### Computed values for crystals that contain cobalt: shear modulus and longitudinal speed of sound

The table below lists the shear modulus and longitudinal speed of sound of 12 crystals that contain cobalt, all calculated with EAM in LAMMPS 22 Jul 2025.

| crystal | structure | shear modulus (GPa) | longitudinal speed of sound (km/s) |
|---|---|---|---|
| Co2CuAg | Cm | 39.7 | 4.6 |
| FeCoNiPt | P4mm | 47.0 | 4.3 |
| Co3Ag2 | R-3m | 49.1 | 4.7 |
| Ta2Co | I4/mcm | 49.2 | 3.9 |
| Fe2Co5Ni | P4/mmm | 53.7 | 5.2 |
| CoCu2 | C2/m | 57.9 | 4.8 |
| CoNiPt2 | I4/mmm | 60.9 | 4.3 |
| Co3Ni4Pd | P2/m | 64.7 | 5.3 |
| Co7Cu | Cmm2 | 65.8 | 5.5 |
| Co2NiCu | R3m | 67.7 | 5.3 |
| Co2NiCu | R-3m | 67.8 | 5.3 |
| CoNi2 | CdI2 type | 78.0 | 5.6 |

The shear modulus tends to follow the longitudinal speed of sound. Crystals whose longitudinal speed of sound is higher mostly show a higher shear modulus, though not in every case. Compare Co2CuAg with Ta2Co. The longitudinal speed of sound is 4.6 km/s for Co2CuAg and 3.9 km/s for Ta2Co, so that of Co2CuAg is higher. Even so, the shear modulus of Co2CuAg, 39.7 GPa, is lower than that of Ta2Co, 49.2 GPa. Taking the 7 crystals that contain nickel on their own, we find a mean shear modulus of 62.8 GPa. For the remaining crystals the mean is 52.3 GPa.